# Comparison of point defects in crystals that contain caesium by gap between filled and empty levels and distance to the site's neighbours

The table lists gap between filled and empty levels and distance to the site's neighbours for 6 point defects in crystals that contain caesium, calculated with r2SCAN in VASP.

```
crystal   crystal structure                      defect  gap between filled and empty levels (eV)  mean distance to neighbours (Å)
CsAg2Br3               Cmcm  Cl-doped, cell of 24 atoms                                     2.635                           2.7424
Cs3P2Cl9              P-3m1  As-doped, cell of 28 atoms                                     2.376                           2.3861
Cs3BrCl2              P-3m1   O-doped, cell of 24 atoms                                     1.915                           3.3097
CsLaS2                 R-3m  As-doped, cell of 28 atoms                                     0.447                           3.0665
Cs2Te3               Cmc2_1                    8.33% Ba                                     0.000                           3.7194
CsSbO3     cubic perovskite   W-doped, cell of 40 atoms                                     0.000                           1.9666
```

The table shows no consistent connection between gap between filled and empty levels and distance to the site's neighbours. Of all entries, W-doped CsSbO3 shows the smallest distance to the site's neighbours, 1.9666 Å, and Cs2Te3 with 8.33% Ba the largest distance to the site's neighbours, 3.7194 Å.